**Calculated ionisation energy, electron affinity and minimum direct gap for films that contain gallium**

This table holds calculated values of the ionisation energy, electron affinity and minimum direct gap for 16 films that contain gallium. The calculations were done in SIESTA at the LDA level. The crystal structures used here had been relaxed beforehand with PBEsol.

```
crystal	crystal structure	film	ionisation energy (eV)	electron affinity (eV)	minimum direct gap (eV)
MgAlGaO4(11-20)	R3m	7.9 Å	6.0	3.57	2.5
Al4GaSb5(11-20)	R3m	4.4 Å	5.1	3.74	1.5
GaAlAs2(11-20)	R3m	4.0 Å	5.6	3.82	1.9
AlGaSbP(11-20)	P3m1	8.2 Å	5.1	3.94	1.3
GaIn2AsP2(11-20)	P3m1	8.2 Å	5.3	4.09	1.3
GaAlN2(110)	P4/mmm	14.5 Å	4.7	4.09	1.2
GaTlTe2(101)	I4/mcm	7.9 Å	4.9	4.09	1.1
Ga5SbP4(100)	I-4m2	7.9 Å	4.7	4.21	0.7
Ga4InP5(11-20)	R3m	7.8 Å	5.4	4.21	1.6
GaN(10-10)	wurtzite	11.0 Å	5.9	4.22	1.8
AlGaPN(11-20)	R3m	6.9 Å	4.9	4.26	0.7
Al3Ga2As3P2(010)	Cm	7.9 Å	5.4	4.31	1.4
AlGa2As3(010)	Imm2	18.1 Å	5.2	4.31	1.2
Ga4InAs5(100)	I-4	4.6 Å	4.8	4.33	0.5
NbGaO4(100)	C2/m	17.9 Å	7.9	4.72	3.3
GaInO3(0001)	R-3	18.8 Å	6.6	4.85	1.7
```

In this table, the ionisation energy and the electron affinity show no clear relation to each other. The largest electron affinity in the table belongs to GaInO3(0001) (4.85 eV). The smallest electron affinity belongs to MgAlGaO4(11-20) (3.57 eV).